Table of ionisation energy, minimum direct gap and electron affinity for films with (100) faces

The table lists the ionisation energy, minimum direct gap and electron affinity of 8 films with (100) faces, as calculated with optB88-vdW in SIESTA. The calculations were based on structures previously relaxed with PBE.

| crystal | crystal structure | film | ionisation energy (eV) | minimum direct gap (eV) | electron affinity (eV) |
|---|---|---|---|---|---|
| SiGeO4(100) | Cmmm | 6.1 Å | 8.333 | 2.9 | 5.45 |
| HfGeO4(100) | Cmmm | 13.1 Å | 8.049 | 0.9 | 7.19 |
| Si2CN4(100) | Aea2 | 8.3 Å | 6.664 | 3.7 | 3.09 |
| HfO2(100) | P4_2/nmc | 10.8 Å | 6.083 | 3.9 | 2.27 |
| Cd5TeSe4(100) | I-4m2 | 6.7 Å | 5.491 | 1.3 | 4.17 |
| In2SbAs(100) | P-4m2 | 11.4 Å | 4.655 | 0.4 | 4.28 |
| BaLaGaO4(100) | I4mm | 9.9 Å | 4.394 | 2.0 | 2.43 |
| SrCaH4(100) | Pmn2_1 | 9.3 Å | 4.389 | 3.6 | 0.99 |

Crystals with a higher ionisation energy tend to have a larger electron affinity as well. This does not hold for Si2CN4(100) and In2SbAs(100). The ionisation energy of Si2CN4(100) is higher, 6.664 eV against 4.655 eV, while its electron affinity is smaller, 3.09 eV against 4.28 eV.

The ionisation energy ranges from 4.389 eV for SrCaH4(100) to 8.333 eV for SiGeO4(100). The 4 crystals that contain oxygen have a mean ionisation energy of 6.715 eV, the others one of 5.300 eV.